For this numerical experiment the shear modulus and elastic constant C12 of 18 crystals of space group R3m were calculated with PET-OMat-S, using UPET, and the results are collected in the following table.

```
crystal      shear modulus (GPa)  C12 (GPa)
TaVMoC2                    128.0     134.50
Sc4Al2InN7                 120.4     124.11
TaWMoC2                    119.5     163.88
Nb4CrCN4                   118.5     129.22
Nb4WCN4                     96.7     231.39
Nb4MoCN4                    81.7     149.31
Co2NiPd2                    75.0     136.15
HfAlSiC                     49.5      82.80
BaHfCCl                     39.5      47.28
Al4SbAsP2                   36.2      38.61
Al4BSb2As3                  30.6      38.11
CrInFeO4                    27.3     164.12
Zn5Te2S3                    25.6      37.30
Li4ZnIn2Co                  25.2      28.38
Mg2TeS                      13.6      32.89
Cd5Te4Se                    13.5      26.88
GeSn4Te4S                   11.7      21.64
Cu3Ag2BrCl4                  8.6      30.29
```

At the upper end of the elastic constant C12 values stands Nb4WCN4 with 231.39 GPa, and at the lower end stands GeSn4Te4S with 21.64 GPa. On the whole, the elastic constant C12 is higher where the shear modulus is higher, even if not every pair of crystals follows this pattern. Not all crystals follow the trend, as Sc4Al2InN7 and CrInFeO4 show. The shear modulus is higher for Sc4Al2InN7 (120.4 GPa versus 27.3 GPa), but the elastic constant C12 of Sc4Al2InN7, 124.11 GPa, is lower than that of CrInFeO4, 164.12 GPa. Splitting the table into the 3 crystals that contain niobium and the rest, we obtain mean elastic constant C12 values of 169.97 GPa and 73.80 GPa, respectively. Along the series Nb4CrCN4 129.22 GPa, Nb4MoCN4 149.31 GPa, Nb4WCN4 231.39 GPa, in which a single element is replaced by the next heavier member of its group, the elastic constant C12 rises at every step.